# Results for single layers: electron affinity and minimum direct gap

Below are 7 single layers, each with its electron affinity and minimum direct gap as calculated with PBE+D2 in Quantum ESPRESSO.

```
crystal	electron affinity (eV)	minimum direct gap (eV)
NiO2	6.86	1.39
MoSe2	3.90	1.45
MoS2	4.32	1.65
As2O3	2.17	4.23
H3OF	1.79	7.10
MoTe2	3.69	1.11
BN	1.14	4.70
```

Ranking the crystals by electron affinity and by minimum direct gap gives broadly opposite orders, with a larger electron affinity usually meaning a smaller minimum direct gap. MoS2 departs from this tendency: its electron affinity is larger than that of MoTe2 (4.32 eV against 3.69 eV), yet its minimum direct gap is larger (1.65 eV against 1.11 eV). Averaged over the 3 crystals that contain molybdenum, the minimum direct gap is 1.40 eV, compared with 4.36 eV for the rest.